For this exercise we computed the maximum atomic spin moment and gap between filled and empty levels of 11 point defects in crystals that contain oxygen with LDA+U, using VASP, and collected the results in the following table. The structures entering these calculations come from an earlier relaxation with PBEsol.

| crystal | crystal structure | defect | max. spin moment of an atom (μB) | gap between filled and empty levels (eV) |
|---|---|---|---|---|
| WO3 | P4/ncc | 25% Ce | 0.0 | 0.000 |
| LuAlGa2O6 | R3 | Zn-doped, cell of 40 atoms | 0.1 | 0.000 |
| LiNbO3 | R3c | Ti-doped, cell of 40 atoms | 0.1 | 0.000 |
| TiGeN2O | Cm | 8.33% C | 0.3 | 0.285 |
| Ta2NbVO10 | Pm | 5% N | 0.5 | 0.681 |
| Li2CrO4 | Cmcm | Li interstitial, cell of 29 atoms | 0.7 | 0.000 |
| Ba4Ta2O9 | P6_3/m | Mo-doped, cell of 30 atoms | 0.8 | 1.493 |
| VBO4 | I-4 | F-doped, cell of 24 atoms | 0.9 | 1.316 |
| TiSiO4 | F-43m | Ti interstitial, cell of 25 atoms | 1.8 | 0.229 |
| Al2CoO4 | spinel | Zn-doped, cell of 28 atoms | 2.6 | 2.679 |
| MnCuO2 | P-1 | Ag-doped, cell of 32 atoms | 3.7 | 1.151 |

On the whole, the maximum atomic spin moment rises along with the gap between filled and empty levels: where the gap between filled and empty levels is larger, the maximum atomic spin moment is usually larger too. Contrary to this tendency, TiGeN2O with 8.33% C has a larger gap between filled and empty levels than the Li interstitial in Li2CrO4 (0.285 eV against 0.000 eV), while its maximum atomic spin moment is smaller (0.3 μB against 0.7 μB).